**Calculated elastic constant C44 and Debye temperature for crystals of three elements**

For 8 crystals of three elements, the elastic constant C44 and Debye temperature were calculated with PBE using SIESTA 5.4.2. The results are collected in the following table.

```
crystal   structure  C44 (GPa)  elastic Debye temperature (K)
LiAgO        P4/mmm         18                          348.1
ZrCu2Hg     Heusler         93                          312.7
ZrVCl6        Fm-3m         13                          322.6
Cs2MoCl6      Fm-3m          7                          131.3
NaCdP        P6_3mc          5                          215.1
Rb2MnF6       Fm-3m          8                          188.2
GaAlP2         P3m1         39                          463.8
Li2LaSn     Heusler         31                          288.9
```

Ordering the crystals by elastic constant C44 shows that the Debye temperature mostly follows. Those with a higher elastic constant C44 usually have a higher Debye temperature. A counterexample is provided by ZrCu2Hg and LiAgO. The former has the higher elastic constant C44, 93 GPa as opposed to 18 GPa, but the lower Debye temperature, 312.7 K as opposed to 348.1 K.